# Films with (110) faces that contain arsenic: mean nearest-neighbour distance and electron affinity

The table below lists the mean nearest-neighbour distance and electron affinity of 13 films with (110) faces that contain arsenic, all calculated with r2SCAN in GPAW.

| crystal | crystal structure | film | mean nearest-neighbour distance (Å) | electron affinity (eV) |
|---|---|---|---|---|
| BSi2As(110) | I-42d | 3.6 Å | 1.9933 | 4.540 |
| BAs(110) | zinc blende | 8.4 Å | 2.0353 | 4.704 |
| Al7As5N2(110) | – | 14 Å, N at the surface | 2.2338 | 4.431 |
| BeSiAs2(110) | I-42d | 15.1 Å | 2.2698 | 4.751 |
| TiRhAs(110) | half-Heusler | 4.1 Å | 2.3903 | 3.791 |
| GaAs(110) | zinc blende | 4.0 Å | 2.3957 | 3.598 |
| Al7As5P2(110) | – | 14 Å, P at the surface | 2.4070 | 4.429 |
| Ti2Rh2AsP(110) | – | 8 Å, P at the surface | 2.4373 | 3.846 |
| AlAs(110) | – | 14 Å, As at the surface | 2.4425 | 4.382 |
| Ga2SbAs(110) | – | 8 Å, Sb at the surface | 2.4685 | 3.860 |
| MgSnAs2(110) | I-42d | 4.3 Å | 2.5245 | 4.112 |
| LiMgAs(110) | half-Heusler | 4.4 Å | 2.5798 | 2.629 |
| InAs(110) | zinc blende | 4.3 Å | 2.5859 | 3.473 |

- In most cases, a crystal whose electron affinity is larger has a smaller mean nearest-neighbour distance.
- Not every pair follows this. The mean nearest-neighbour distance of AlAs(110) (2.4425 Å) is larger than that of TiRhAs(110) (2.3903 Å), even though AlAs(110) has a larger electron affinity, 4.382 eV against 3.791 eV.
- The electron affinity ranges from 2.629 eV for LiMgAs(110) up to 4.751 eV for BeSiAs2(110).